The following table reports calculated defect formation energy, maximum shift of a host atom, outward shift of the neighbours and maximum gap near the Fermi level for 13 carbon vacancies, obtained with r2SCAN in VASP 6.6.1.

```
crystal	crystal structure	defect	defect formation energy (eV)	max. shift of a host atom (Å)	mean outward shift of neighbours (Å)	max. gap near the Fermi level (eV)
C	diamond	C vacancy, cell of 53 atoms	6.432	0.12	0.12	2.179
SrC2	C2/c	C vacancy, cell of 23 atoms	2.887	0.60	-0.60	0.675
ZrSiC2	P3m1	C vacancy (next to 1 Si and 3 Zr), cell of 31 atoms	1.469	0.15	-0.09	0.595
Si7SnC8	Cm	C vacancy (site 5 of 8), cell of 31 atoms	4.844	0.10	0.08	0.385
HfSiC2	P3m1	C vacancy (next to 1 Hf and 3 Si), cell of 31 atoms	2.341	0.26	0.00	0.396
Cs2PtC2	P-3m1	C vacancy, cell of 29 atoms	4.104	0.23	-0.21	0.875
SiGe3C4	Cm	C vacancy (site 4 of 4), cell of 31 atoms	3.046	0.17	0.01	0.214
BaC2S2N2	C2/c	C vacancy, cell of 27 atoms	1.937	1.06	-0.19	1.829
Si5SnC6	P3m1	C vacancy (site 2 of 6), cell of 47 atoms	4.644	0.13	0.08	0.449
SiC	P6_3mc	C vacancy (site 1 of 3), cell of 47 atoms	4.091	0.07	0.05	1.053
GeSiC2	P-4m2	C vacancy (next to 4 Ge), cell of 31 atoms	2.778	0.03	-0.01	1.122
Ti2Si3C5	P3m1	C vacancy (site 2 of 5), cell of 29 atoms	3.107	0.20	-0.01	1.038
Y3C2I	P-3m1	C vacancy, cell of 23 atoms	1.824	0.11	0.10	0.401
```

The largest maximum gap near the Fermi level in the table belongs to the C vacancy in C (2.179 eV) and the smallest maximum gap near the Fermi level to the C vacancy in SiGe3C4 (0.214 eV). No systematic correlation between the outward shift of the neighbours and the maximum gap near the Fermi level is apparent in these data. A mean maximum gap near the Fermi level of 0.656 eV is found for the 8 crystals that contain silicon, and one of 1.192 eV for all others. The defects were treated as neutral, and their energies are referenced to atoms exchanged with the pure elements.